The table below gives the elastic constant C13, Young's modulus and maximum zone-centre phonon frequency without LO shift of 8 crystals that contain magnesium, which I calculated with r2SCAN in the unnamed plane-wave code.

```
crystal          C13 (GPa)  Young's modulus (GPa)  max. phonon at Γ, no LO shift (cm⁻¹)
MgSiO3 (R3c)           118                    385                                 858.7
MgSc2HfO6 (R3)         104                    220                                 676.5
MgHfAl2O6 (R3)          96                    277                                 720.4
Lu2MgHfO6 (R3)          87                    198                                 673.8
MgZnHgO3 (P3m1)         85                     70                                 597.5
LaMg7 (P4/mmm)          28                     63                                 247.6
Mg2TeSe (R3m)           28                     41                                 300.1
SrMgSi (P-6m2)          14                     63                                 340.3
```

I find the largest value of maximum zone-centre phonon frequency without LO shift for MgSiO3, 858.7 cm⁻¹, and the smallest for LaMg7, 247.6 cm⁻¹. Where the Young's modulus is higher, the maximum zone-centre phonon frequency without LO shift tends to be higher too.

LaMg7 goes against this. Its Young's modulus is higher than that of Mg2TeSe (63 GPa against 41 GPa), yet its maximum zone-centre phonon frequency without LO shift is lower (247.6 cm⁻¹ against 300.1 cm⁻¹). I find a mean maximum zone-centre phonon frequency without LO shift of 705.4 cm⁻¹ for the 5 crystals that contain oxygen and of 296.0 cm⁻¹ for the remainder.